### Crystals of three elements, computed elastic constant C11 and density

Listed here are 12 crystals of three elements together with their elastic constant C11 and density, each calculated with PET-OMat-S in UPET 0.3.1.

```
crystal   structure  C11 (GPa)  density (g/cm³)
Li2MnSn     Heusler      42.81              4.7
In3Au2Sb        R3m      66.33              9.4
VCo4Ni5      P4/mmm     159.25              8.6
ThFe2H2      P6/mmm     169.29              9.9
Lu4Se3S       Pm-3m     194.18              9.3
Fe3Co2Pt     P4/mmm     259.61             10.8
AlCuO2         R-3m     278.97              5.0
AlFe6Si        R-3m     312.63              7.2
ZrAlC2       P4/mmm     374.60              5.0
WTeO2        P4/mmm     413.77              6.8
V2ReW       Heusler     429.20             13.7
CrMoC2         R-3m     436.84              7.5
```

The table does not suggest any clear connection between the density and the elastic constant C11. CrMoC2 shows the highest elastic constant C11, 436.84 GPa, whereas Li2MnSn shows the lowest, 42.81 GPa.